Films with (110) faces: ionisation energy and minimum direct gap

Values of ionisation energy and minimum direct gap for 10 films with (110) faces are given below. They were computed with GPAW using WC. The calculations use structures previously relaxed with PBEsol.

\begin{tabular}{lrrrr}
\hline
crystal & crystal structure & film & ionisation energy (eV) & minimum direct gap (eV) \\
\hline
InSb(110) & zinc blende & 13.8 Å & 4.42 & 0.56 \\
Pb2SeS(110) & P4/mmm & 12.0 Å & 4.41 & 0.92 \\
Si(110) & diamond & 9.6 Å, H-capped & 4.60 & 1.03 \\
SiGe(110) & zinc blende & 9.8 Å, H-capped & 4.41 & 1.09 \\
BP(110) & – & 10 Å, P at the surface & 5.57 & 1.46 \\
B3AsP2(110) & – & 10 Å, As at the surface & 5.21 & 1.58 \\
Zr3Sn2O10(110) & – & 7 Å, Sn at the surface & 6.87 & 2.64 \\
MgZnO2(110) & – & 8 Å, Zn at the surface & 4.57 & 2.67 \\
BN(110) & zinc blende & 7.6 Å & 6.48 & 2.99 \\
NaCl(110) & rock salt & 11.9 Å & 6.26 & 4.35 \\
\hline
\end{tabular}

Among the crystals listed, minimum direct gap is largest for NaCl(110) and smallest for InSb(110), with 4.35 eV and 0.56 eV respectively. Crystals with a higher ionisation energy tend to have a larger minimum direct gap. One exception: ionisation energy is 5.57 eV for BP(110) and 4.57 eV for MgZnO2(110), while minimum direct gap is 1.46 eV for BP(110) and 2.67 eV for MgZnO2(110), so the minimum direct gap of BP(110) is smaller despite its higher ionisation energy. Si(110) and MgZnO2(110) have nearly the same ionisation energy (4.60 eV and 4.57 eV) but clearly different minimum direct gap (1.03 eV and 2.67 eV).